### Table of band gap, ionisation energy, mean nearest-neighbour distance and surface energy for films that contain sulfur

Listed here are 13 films that contain sulfur with their band gap, ionisation energy, mean nearest-neighbour distance and surface energy. These are calculated values, obtained with PBEsol in VASP, not measurements.

```
crystal            crystal structure    film  band gap (eV)  ionisation energy (eV)  mean nearest-neighbour distance (Å)  surface energy (J/m²)
Mg4CdS5(100)                   I-4m2   6.0 Å           2.59                   5.995                                2.404                   0.62
YTlS2(11-20)                    R-3m   4.0 Å           2.43                   5.414                                2.675                   0.55
SnS(110)                        Pnma   9.4 Å           0.68                   5.038                                2.550                   0.45
ZnS(110)                 zinc blende   3.8 Å           2.84                   6.072                                2.238                   0.42
Li2GePbS4(100)                 I-42m  16.2 Å           1.91                   6.194                                2.367                   0.42
Na2SO4(010)                     Fddd   9.8 Å           4.49                   6.595                                1.724                   0.41
Ba2S3(110)                    I4_1md   4.2 Å           1.72                   4.228                                2.591                   0.39
Zn5TeSe2S2(100)                 Imm2   4.0 Å           1.86                   5.190                                2.316                   0.33
Sn2Pb3Se4S(11-20)                R3m   8.5 Å           0.82                   4.492                                2.764                   0.33
Mg3HgTe3S(11-20)                P3m1  11.1 Å           1.46                   5.346                                2.625                   0.25
KCuS2(100)                      Cmcm  13.5 Å           0.31                   4.715                                2.414                   0.21
HgPbTeS(11-20)                   R3m   7.2 Å           1.12                   5.041                                2.643                   0.21
RbSO2F(001)                   P2_1/m  13.6 Å           4.03                   6.291                                1.829                   0.07
```

Of the crystals listed, Na2SO4(010) has the highest ionisation energy, at 6.595 eV, and Ba2S3(110) has the lowest ionisation energy, at 4.228 eV. The ionisation energy and the band gap tend to go together here. Where the ionisation energy is higher, the band gap is mostly larger as well. One exception is SnS(110). Its ionisation energy is higher than that of Ba2S3(110) (5.038 eV against 4.228 eV), yet its band gap is smaller (0.68 eV against 1.72 eV).